This table lists 7 films that contain scandium. For each one it gives the ionisation energy, band gap and electron affinity. All values were calculated with r2SCAN in the unnamed plane-wave code. The geometries here were relaxed with PBE first. These calculations used them as they were.

```
crystal	crystal structure	film	ionisation energy (eV)	band gap (eV)	electron affinity (eV)
Na3ScCl6(010)	P2_1/c	3.6 Å	7.0	2.72	4.305
ScAlIn2N4(010)	Cm	6.9 Å	5.1	1.56	3.536
Sc2GeTe3Se(100)	Imm2	5.8 Å	5.0	1.01	4.017
ScInN2(11-20)	R-3m	6.5 Å	4.4	0.25	4.175
ScAlGaN3(010)	C2/c	4.6 Å	4.2	1.08	3.131
Sc3Al2N5(010)	Immm	4.4 Å	3.9	1.65	2.269
RbScO2(11-20)	P6_3/mmc	4.9 Å	3.1	2.30	0.850
```

The band gap runs from 0.25 eV for ScInN2(11-20) up to 2.72 eV for Na3ScCl6(010). The band gap doesn't tell you much about the electron affinity here. They aren't related in any clear way. There are 4 crystals here that contain nitrogen. On average their band gap is 1.14 eV, against 2.01 eV for the remaining ones.